This table collects calculated shear modulus, lattice parameter a, net spin moment per atom and Poisson's ratio for 7 crystals of the CsCl type. The calculations used PBE and were carried out in Quantum ESPRESSO 7.5.

| crystal | shear modulus (GPa) | a (Å) | net moment per atom (μB) | Poisson's ratio |
|---|---|---|---|---|
| FeCo | 96 | 2.85 | 2.287 | 0.2874 |
| FeRh | 79 | 3.01 | 2.130 | 0.3222 |
| MnAu | 36 | 3.22 | 2.080 | 0.3594 |
| MnRh | 86 | 3.03 | 2.045 | 0.3009 |
| FeMo | 62 | 3.01 | 0.978 | 0.3660 |
| CoGe | 34 | 2.93 | 0.426 | 0.3954 |
| VRu | 81 | 3.01 | 0.303 | 0.3538 |

FeCo shows the highest shear modulus in the table (96 GPa). The lowest shear modulus belongs to CoGe (34 GPa). The Poisson's ratio mostly decreases as the shear modulus increases, with some exceptions. FeMo is an exception to this: its shear modulus is higher than that of MnAu (62 GPa against 36 GPa), yet its Poisson's ratio is higher (0.3660 against 0.3594).